# Calculated maximum atomic spin moment and maximum gap near the Fermi level for point defects in crystals that contain oxygen

The table lists the maximum atomic spin moment and maximum gap near the Fermi level of 11 point defects in crystals that contain oxygen, as calculated with HSE06@PBE in GPAW. The crystal structures were relaxed with PBE before these calculations.

| crystal | crystal structure | defect | max. spin moment of an atom (μB) | max. gap near the Fermi level (eV) |
|---|---|---|---|---|
| HfO2 | P2_1/c | 12.5% Nb | 0.675 | 3.60 |
| NaHO | P2_1/m | O interstitial, cell of 25 atoms | 0.649 | 2.61 |
| GeO2 | P4_2/mnm | F interstitial, cell of 25 atoms | 0.398 | 3.06 |
| YNbO4 | P2_1 | Nb vacancy, cell of 23 atoms | 0.374 | 2.17 |
| TeO3 | R-3c | N-doped, cell of 32 atoms | 0.326 | 1.78 |
| YTaO4 | P2/c | Y vacancy, cell of 23 atoms | 0.311 | 3.39 |
| AlInO3 | Imma | 16.7% N | 0.285 | 2.18 |
| La2O3 | P-3m1 | N-doped, +1% biaxial strain in the (0001) plane, cell of 30 atoms | 0.276 | 2.19 |
| Si2GeO6 | C2 | 16.7% H | 0.210 | 3.57 |
| ZrO2 | P4_2/nmc | Bi-doped, cell of 24 atoms | 0.160 | 3.93 |
| Al2O3 | R3m | Al interstitial, cell of 36 atoms | 0.063 | 1.66 |

No systematic connection between the maximum atomic spin moment and the maximum gap near the Fermi level can be made out from the values listed. A maximum atomic spin moment of 0.675 μB is calculated for HfO2 with 12.5% Nb, the largest value in the table. The smallest, 0.063 μB, belongs to the Al interstitial in Al2O3.